The band gaps of crystals of space group C2/c

In this table you will find 12 crystals of space group C2/c. I computed their band gaps with PBEsol, running Quantum ESPRESSO 7.5. Before these calculations, the structures had been relaxed with another method, namely PBE. The mean atomic mass in the table is not a result of the calculations. It follows directly from the formula.

```json
[
  {"crystal": "TiSiGe", "mean atomic mass (u)": 49.53, "band gap (eV)": 0.000},
  {"crystal": "Ca3In2N4", "mean atomic mass (u)": 45.10, "band gap (eV)": 0.773},
  {"crystal": "Si5Sn3", "mean atomic mass (u)": 62.07, "band gap (eV)": 0.423},
  {"crystal": "Li2TaNbO6", "mean atomic mass (u)": 38.37, "band gap (eV)": 3.827},
  {"crystal": "KFeTe2", "mean atomic mass (u)": 87.54, "band gap (eV)": 0.219},
  {"crystal": "Ca3Al2N4", "mean atomic mass (u)": 25.58, "band gap (eV)": 2.476},
  {"crystal": "MgRuO3", "mean atomic mass (u)": 34.67, "band gap (eV)": 0.000},
  {"crystal": "YScSi2O7", "mean atomic mass (u)": 27.46, "band gap (eV)": 4.363},
  {"crystal": "TaNbAg2O6", "mean atomic mass (u)": 58.56, "band gap (eV)": 2.123},
  {"crystal": "SiO2", "mean atomic mass (u)": 20.03, "band gap (eV)": 5.592},
  {"crystal": "Ca3Ga2N4", "mean atomic mass (u)": 35.08, "band gap (eV)": 1.865},
  {"crystal": "Ca3Sc2N4", "mean atomic mass (u)": 29.57, "band gap (eV)": 2.230}
]
```

As a rough rule, the larger the band gap, the lower the mean atomic mass, with some exceptions. Not every pair fits. For TaNbAg2O6 and MgRuO3 the band gap is 2.123 eV and 0.000 eV, the mean atomic mass 58.56 u and 34.67 u, so TaNbAg2O6 has the higher mean atomic mass in spite of its larger band gap. I find a fall in band gap at each step of Ca3Al2N4 2.476 eV, Ca3Ga2N4 1.865 eV, Ca3In2N4 0.773 eV, where one element is replaced by the one below it in the group. Calculations with PBEsol usually underestimate band gaps compared with measurement.